This table holds the band gap and mean nearest-neighbour distance for 8 crystals that contain zinc. None of it is measured: the numbers were computed with PBEsol, using the unnamed code.

| crystal | band gap (eV) | mean nearest-neighbour distance (Å) |
|---|---|---|
| MgZn3Ag2 (Cmcm) | 0.00 | 2.608 |
| Zn3CdS3O (Amm2) | 0.27 | 2.204 |
| Mg2ZnCdS4 (P4/mmm) | 0.00 | 2.606 |
| Mg2Zn2SeS3 (P3m1) | 1.79 | 2.387 |
| BaZnF4 (Cmc2_1) | 4.61 | 2.106 |
| BaZnGaPt (R3m) | 0.00 | 2.734 |
| CaZn5CdPd5 (P3m1) | 0.00 | 2.634 |
| Mg2ZnHgTeS3 (Cm) | 1.29 | 2.424 |

The largest mean nearest-neighbour distance belongs to BaZnGaPt, with 2.734 Å, and the smallest mean nearest-neighbour distance to BaZnF4, with 2.106 Å. On the whole, the mean nearest-neighbour distance goes down as the band gap goes up. Expect some exceptions. For Mg2Zn2SeS3 and Zn3CdS3O the rule breaks down. The band gap is 1.79 eV for Mg2Zn2SeS3 and 0.27 eV for Zn3CdS3O, while the mean nearest-neighbour distance is 2.387 Å for Mg2Zn2SeS3 and 2.204 Å for Zn3CdS3O, so the mean nearest-neighbour distance of Mg2Zn2SeS3 is larger.